Using UPET and PET-OMat-S, the maximum shift of a host atom, outward shift of the neighbours and defect formation energy were calculated for 14 point defects in crystals that contain selenium, as listed in the table below.

\begin{tabular}{lrrrrr}
\hline
crystal & crystal structure & defect & max. shift of a host atom (Å) & mean outward shift of neighbours (Å) & defect formation energy (eV) \\
\hline
ZnAl2Se4 & I-4 & Al vacancy (site 1 of 2), cell of 34 atoms & 0.854 & -0.44 & 3.9 \\
Zn2TeSe & P3m1 & Te vacancy (site 1 of 3), cell of 35 atoms & 0.709 & -0.39 & 2.9 \\
GaInTeSe & – & Te vacancy, sheet, cell of 35 atoms & 0.454 & -0.36 & 1.1 \\
ZnCdSe2 & P3m1 & Se vacancy (next to 4 Cd), cell of 31 atoms & 0.727 & -0.31 & 2.5 \\
MgCdSe2 & R3m & Se vacancy (next to 3 Cd and 1 Mg), cell of 27 atoms & 0.591 & -0.29 & 2.8 \\
ZnBeTeSe & Pmm2 & Be-on-Te antisite, cell of 32 atoms & 0.670 & -0.25 & 4.1 \\
Mn2SeS & R-3m & S-on-Se antisite, cell of 28 atoms & 0.100 & -0.10 & -0.3 \\
Cd2SeS & P-4m2 & S-on-Se antisite, +1.5\% biaxial strain in the (001) plane, cell of 32 atoms & 0.086 & -0.09 & -0.1 \\
Zn3SeS2 & R3m & Zn vacancy (site 1 of 6), cell of 35 atoms & 0.173 & -0.04 & 3.5 \\
CuRh2Se4 & spinel & Rh vacancy, cell of 27 atoms & 0.160 & -0.01 & 2.3 \\
Zn2SeS & P-4m2 & Zn vacancy, +3\% biaxial strain in the (001) plane, cell of 31 atoms & 0.094 & 0.00 & 3.6 \\
NaCrSe2 & R-3m & Na vacancy, cell of 27 atoms & 0.088 & 0.01 & 1.7 \\
Sb6Te8Se & Cm & Sb vacancy (site 1 of 6), cell of 29 atoms & 0.210 & 0.01 & 1.8 \\
Cd3Se2S & P3m1 & Cd vacancy (site 3 of 6), cell of 35 atoms & 0.125 & 0.04 & 3.5 \\
\hline
\end{tabular}

Crystals with a larger maximum shift of a host atom mostly have a smaller outward shift of the neighbours. The Sb vacancy in Sb6Te8Se and the S-on-Se antisite in Cd2SeS go against this: the Sb vacancy in Sb6Te8Se has a maximum shift of a host atom of 0.210 Å and the S-on-Se antisite in Cd2SeS one of 0.086 Å, but the outward shift of the neighbours is 0.01 Å for the Sb vacancy in Sb6Te8Se and -0.09 Å for the S-on-Se antisite in Cd2SeS, so that of the Sb vacancy in Sb6Te8Se is larger.

The largest outward shift of the neighbours belongs to the Cd vacancy in Cd3Se2S, and the smallest to the Al vacancy in ZnAl2Se4. On average, the outward shift of the neighbours comes to -0.04 Å for the 5 crystals that contain sulfur and to -0.23 Å for the remaining ones.

All defects here are neutral. Their energies refer to atoms exchanged with the pure elements.